## Defect formation energy, outward shift of the neighbours and maximum shift of a host atom of point defects in crystals that contain platinum

The defect formation energy, outward shift of the neighbours and maximum shift of a host atom of 9 point defects in crystals that contain platinum were calculated with PBEsol in Quantum ESPRESSO and are tabulated below.

| crystal | crystal structure | defect | defect formation energy (eV) | mean outward shift of neighbours (Å) | max. shift of a host atom (Å) |
|---|---|---|---|---|---|
| PtMoO4 | Cmmm | Mo-on-Pt antisite, cell of 24 atoms | -3.477 | -0.07 | 0.1 |
| NiCuPt | half-Heusler | Cu vacancy, cell of 23 atoms | -1.067 | -0.23 | 0.7 |
| Nb2PtRu | P4/mmm | Ru-on-Nb antisite, cell of 32 atoms | 0.052 | -0.07 | 0.2 |
| PdPtSi | I-4m2 | Pd-on-Pt antisite, cell of 24 atoms | 0.163 | 0.01 | 0.0 |
| CuPt2W | P4/mmm | W-on-Cu antisite, cell of 32 atoms | 1.277 | -0.01 | 0.0 |
| PdPt | P4/mmm | Pt vacancy, −0.5% biaxial strain in the (001) plane, cell of 31 atoms | 1.467 | -0.04 | 0.1 |
| K2PtC2 | P-3m1 | Pt vacancy, cell of 29 atoms | 2.019 | 0.00 | 0.1 |
| PtRu | P4/mmm | Pt vacancy, cell of 31 atoms | 2.292 | -0.06 | 0.1 |
| PtRhO4 | Cmmm | Rh vacancy, cell of 23 atoms | 4.353 | 0.02 | 0.1 |

The Cu vacancy in NiCuPt has the smallest outward shift of the neighbours (-0.23 Å), and the Rh vacancy in PtRhO4 the largest (0.02 Å). Crystals with a larger maximum shift of a host atom generally have a smaller outward shift of the neighbours. Although the maximum shift of a host atom of the Rh vacancy in PtRhO4 is larger than that of the W-on-Cu antisite in CuPt2W (0.1 Å against 0.0 Å), its outward shift of the neighbours is larger (0.02 Å against -0.01 Å).

All defects are neutral. Their energies are given for atoms exchanged with the pure elements.